This section turns to 7 crystals of space group R3m that contain phosphorus, whose density of states at the Fermi level, mean nearest-neighbour distance and formation energy were computed with PBEsol as implemented in the unnamed plane-wave code and are listed in the table that follows.

```
crystal     DOS at the Fermi level (states/eV per atom)  mean nearest-neighbour distance (Å)  formation energy (eV/atom)
BSbAsP                                             0.20                               2.1366                       0.251
TlBAsP                                             0.16                               2.1487                       0.351
BBiAsP                                             0.36                               2.1644                       0.317
InTlPN                                             0.19                               2.3237                       0.366
Be2Pb2As3P                                         0.12                               2.3794                       0.099
Zn2Pb2As3P                                         0.13                               2.5061                       0.047
Mg2Pb2As3P                                         0.12                               2.5973                      -0.070
```

TlBAsP and BBiAsP share almost the same mean nearest-neighbour distance (2.1487 Å as against 2.1644 Å), and yet the density of states at the Fermi level of TlBAsP, 0.16 states/eV per atom, stands clearly apart from the 0.36 states/eV per atom of BBiAsP. The mean nearest-neighbour distance and the density of states at the Fermi level tend to run in opposite directions here: a larger mean nearest-neighbour distance usually goes together with a lower density of states at the Fermi level. BBiAsP runs against this tendency: its mean nearest-neighbour distance of 2.1644 Å is larger than that of BSbAsP (2.1366 Å), yet its density of states at the Fermi level, 0.36 states/eV per atom, is higher than the 0.20 states/eV per atom found for BSbAsP. Taken as a group, the 3 crystals that contain lead show a mean density of states at the Fermi level of 0.12 states/eV per atom, compared with 0.23 states/eV per atom for the others.